### Distance to the site's neighbours and change in volume per atom of point defects in crystals that contain lithium from calculation

Listed below are 15 point defects in crystals that contain lithium, each with its distance to the site's neighbours and change in volume per atom as calculated with PBEsol in VASP.

| crystal | crystal structure | defect | mean distance to neighbours (Å) | change in volume (%) |
|---|---|---|---|---|
| Li4RhH4 | I4/m | Pd-doped, cell of 36 atoms | 1.7980 | 0.27 |
| Li2CoNiO4 | Imma | Si-doped, cell of 32 atoms | 1.8103 | 0.03 |
| Na2LiAlH6 | Fm-3m | Ag-doped, cell of 40 atoms | 1.9285 | 3.10 |
| Li2IrReO6 | R3 | Ta-doped, cell of 40 atoms | 1.9687 | 0.93 |
| Li2MnFeO4 | Pmm2 | 12.5% Mg | 2.0457 | 5.48 |
| Li4NF | I4_1/a | O-doped, cell of 48 atoms | 2.0803 | 0.79 |
| LiTaO3 | R3c | Pd-doped, cell of 40 atoms | 2.3185 | 1.83 |
| Li2AgP | P6_3/mmc | Mn-doped, cell of 24 atoms | 2.6544 | −1.42 |
| LiAl | I4_1/amd | Ga-doped, −0.75% biaxial strain in the (001) plane, cell of 32 atoms | 2.7302 | 0.71 |
| LiSbS2 | C2/c | 12.5% Sn, +0.5% biaxial strain in the (100) plane | 2.7369 | −0.39 |
| LiC6 | P6/mmm | Zn-doped, cell of 28 atoms | 2.7461 | 17.92 |
| Li2NbAgS4 | P-42m | 6.25% Br | 2.7819 | 1.08 |
| Li2Mg2BiAs | P-4m2 | 12.5% Sn | 2.7963 | −0.34 |
| Li2CdPb | Heusler | Au-doped, cell of 32 atoms | 2.7977 | −1.40 |
| Li6BiSb | R-3m | Zn-doped, −0.5% biaxial strain in the (0001) plane, cell of 32 atoms | 3.0128 | 0.47 |

Within this set, knowing the change in volume per atom gives no clear indication of the distance to the site's neighbours. Of the crystals listed, Zn-doped Li6BiSb has the largest distance to the site's neighbours, 3.0128 Å, and Pd-doped Li4RhH4 the smallest, 1.7980 Å. The 4 crystals that contain oxygen have a mean distance to the site's neighbours of 2.0358 Å, the others one of 2.5512 Å.